The table below lists mean nearest-neighbour distance and surface energy for 12 films with (110) faces, calculated with SevenNet-0 in SevenNet 0.13.0.

\begin{tabular}{lrrrr}
\hline
crystal & crystal structure & film & mean nearest-neighbour distance (Å) & surface energy (J/m²) \\
\hline
Ta5RuW4(110) & P4/mmm & 9.0 Å & 2.6691 & 2.69 \\
Co(110) & fcc & 5.0 Å & 2.4194 & 2.45 \\
AlCo(110) & CsCl type & 8.0 Å & 2.4183 & 2.03 \\
HfNbC2(110) & P4/mmm & 4.5 Å & 2.1338 & 1.49 \\
BP(110) & zinc blende & 4.8 Å & 1.9112 & 1.43 \\
AlNi(110) & CsCl type & 6.1 Å & 2.4476 & 1.19 \\
ZrSiO4(110) & I4\_1/amd & 7.1 Å & 1.7351 & 1.13 \\
HfO2(110) & rutile & 10.1 Å & 2.0256 & 1.11 \\
Sc2Si2O7(110) & C2/m & 5.1 Å & 1.7190 & 0.95 \\
Si2GeC(110) & I-42d & 3.5 Å & 1.9613 & 0.74 \\
TiAg2Au(110) & P4/mmm & 4.8 Å & 2.7665 & 0.66 \\
AlAs(110) & zinc blende & 6.0 Å & 2.4318 & 0.59 \\
\hline
\end{tabular}

In this table, surface energy and mean nearest-neighbour distance show no clear relation. Ta5RuW4(110) has the highest surface energy, 2.69 J/m², and AlAs(110) the lowest, 0.59 J/m².